Using UPET, the formation energy, transverse speed of sound and volume per atom of the 12 crystals that contain aluminium collected in this table were computed with PET-OMAD-S. The column of mean atomic masses is derived from the formulas rather than computed.

| crystal | formation energy (eV/atom) | transverse speed of sound (km/s) | volume per atom (Å³) | mean atomic mass (u) |
|---|---|---|---|---|
| BaNaAl8 (Cmmm) | -0.06 | 3.0 | 22.1 | 38 |
| Al4Ga4Sb6PN (I-42m) | -0.06 | 2.4 | 24.8 | 73 |
| AlGa3InSb5 (R3m) | -0.10 | 2.1 | 29.8 | 96 |
| Al2InSbP2 (I-4m2) | -0.26 | 2.8 | 24.7 | 59 |
| TiAl2B6 (R-3m) | -0.38 | 6.6 | 8.4 | 19 |
| Al2Ga4As3P2N (C2) | -0.39 | 3.1 | 19.4 | 53 |
| SrAlSiH (P3m1) | -0.47 | 3.5 | 18.4 | 36 |
| Ba3Al3Si2GeH3 (R3) | -0.50 | 2.9 | 20.5 | 52 |
| ScAlGa (Imma) | -0.54 | 3.6 | 17.2 | 47 |
| SrAl2As2 (P6_3/mmc) | -0.66 | 3.2 | 24.4 | 58 |
| Ti4AlGaC2 (P-3m1) | -0.80 | 4.6 | 13.5 | 39 |
| AlGaB2N4 (R3m) | -0.84 | 5.6 | 8.4 | 22 |

At the upper end of the range of transverse speed of sound lies TiAl2B6 with 6.6 km/s, and at the lower end AlGa3InSb5 with 2.1 km/s. In most cases, a higher transverse speed of sound goes together with a smaller volume per atom. This does not hold for SrAl2As2 compared with Ba3Al3Si2GeH3. With a higher transverse speed of sound, 3.2 km/s versus 2.9 km/s, SrAl2As2 nonetheless has a larger volume per atom, 24.4 Å³ versus 20.5 Å³. Averaged over the 3 entries that contain antimony, the transverse speed of sound is 2.4 km/s, whereas the remaining crystals average 4.0 km/s.